### Minimum direct gaps for a set of crystals that contain aluminium

Calculations with RPBE+D3 in GPAW 26.7.0 were carried out for 12 crystals that contain aluminium. The table gives the resulting minimum direct gaps. All calculations start from geometries relaxed with PBE. The mean atomic mass is derived from the formula alone and does not come from the calculations.

| crystal | structure | mean atomic mass (u) | minimum direct gap (eV) |
|---|---|---|---|
| Al2O3 | C2/m | 20.4 | 4.679 |
| Al2GaAs2P | Imm2 | 50.8 | 1.658 |
| Al3GaAs2P2 | Pmm2 | 45.3 | 1.581 |
| Al3InAs2P2 | Pmm2 | 50.9 | 1.440 |
| AlGa3AsP3 | Amm2 | 50.5 | 1.385 |
| Al2InAs3 | Imm2 | 65.6 | 1.016 |
| AlIn5P6 | P3m1 | 65.6 | 0.841 |
| Al3BAs2P2 | Pmm2 | 37.9 | 0.817 |
| Al3InSb4 | Pmm2 | 85.4 | 0.815 |
| Al2SbP | P-4m2 | 51.7 | 0.699 |
| Al2GaSb3 | P3m1 | 81.5 | 0.483 |
| Al2BiSb | P-4m2 | 96.2 | 0.452 |

Crystals with a larger minimum direct gap tend to have a lower mean atomic mass. Comparing Al3InAs2P2 with Al3BAs2P2 gives a counterexample. The minimum direct gap is larger for Al3InAs2P2 (1.440 eV against 0.817 eV), while the mean atomic mass is higher (50.9 u against 37.9 u). A similar minimum direct gap does not imply a similar mean atomic mass: Al3BAs2P2 (0.817 eV) and Al3InSb4 (0.815 eV) have values of the mean atomic mass of 37.9 u and 85.4 u. Of the crystals in the table, 4 contain antimony. Their mean minimum direct gap is 0.612 eV, while that of the other crystals is 1.677 eV.